**Ionisation energy, electron affinity, minimum direct gap and surface energy across films that contain sulfur**

The table below lists the ionisation energy, electron affinity, minimum direct gap and surface energy of 7 films that contain sulfur, calculated with PBE in Quantum ESPRESSO.

```
crystal            crystal structure    film  ionisation energy (eV)  electron affinity (eV)  minimum direct gap (eV)  surface energy (J/m²)
Al2SeS(100)                   Pmn2_1   5.6 Å                    5.02                   4.414                      1.1                    0.6
CdS(110)                 zinc blende  12.5 Å                    5.98                   4.514                      1.5                    0.4
Mg3Zn3Se5S(010)                   Cm  18.5 Å                    5.97                   4.003                      2.0                    0.4
Mg2TeS(010)                       Cm   4.3 Å                    6.02                   3.020                      3.0                    0.3
Zn3Cd2SeS4(11-20)                R3m   4.0 Å                    6.07                   3.657                      2.4                    0.2
AgBiS(010)                      Pnma   6.6 Å                    4.82                   4.303                      0.7                    0.2
Sb2Te2S(010)                    C2/m   8.3 Å                    4.99                   3.949                      1.2                    0.1
```

The minimum direct gap mostly falls as the electron affinity rises. CdS(110) and AgBiS(010) go against this: CdS(110) has an electron affinity of 4.514 eV and AgBiS(010) one of 4.303 eV, but the minimum direct gap is 1.5 eV for CdS(110) and 0.7 eV for AgBiS(010), so that of CdS(110) is larger. Of all the crystals listed, CdS(110) comes out with the largest electron affinity (4.514 eV), while Mg2TeS(010) has the smallest (3.020 eV).